Calculated maximum atomic spin moment, formation energy and band gap on the k-point mesh for crystals that contain cobalt

For 11 crystals that contain cobalt, the maximum atomic spin moment, formation energy and band gap on the k-point mesh given below were calculated with PBE+U using VASP 6.6.1. Gaps under 0.1 eV are given as zero.

```
crystal      structure  max. spin moment of an atom (μB)  formation energy (eV/atom)  gap on the k-point mesh (eV)
LaCo3Rh4O12       Im-3                              2.10                       -1.57                          0.00
BaCo2B2O6       I4/mcm                              2.71                       -2.38                          2.10
CoP2O4        P4_2/mbc                              2.73                       -1.76                          1.87
CsTa3Co2O10     P4/mmm                              2.74                       -2.51                          0.42
BaCo2Bi2O7          C2                              2.95                       -1.74                          1.55
CoBiO2F2          C2/c                              3.10                       -1.94                          1.40
Ca4Cr6CoO16      I-4m2                              3.52                       -2.14                          0.65
Zn7Fe2CoO10         P1                              3.72                       -1.65                          0.19
Rb3Mn2CoF9    P6_3/mmc                              4.65                       -2.89                          3.42
EuBe4Co4      P4_2/nmc                              6.65                        0.00                          0.00
GdCo4B          P6/mmm                              7.01                       -0.27                          0.00
```

Among these crystals, Rb3Mn2CoF9 has the lowest formation energy, -2.89 eV/atom, while that of EuBe4Co4 is highest, 0.00 eV/atom. Comparing any two crystals, the one with the higher formation energy usually has the smaller band gap on the k-point mesh.

For CoP2O4 and CsTa3Co2O10, the formation energy is -1.76 eV/atom and -2.51 eV/atom, and the band gap on the k-point mesh is 1.87 eV and 0.42 eV. Here the crystal with the higher formation energy has the larger band gap on the k-point mesh, against the tendency. Of the crystals listed, 8 contain oxygen. Their mean formation energy is -1.96 eV/atom, compared with -1.05 eV/atom for the others.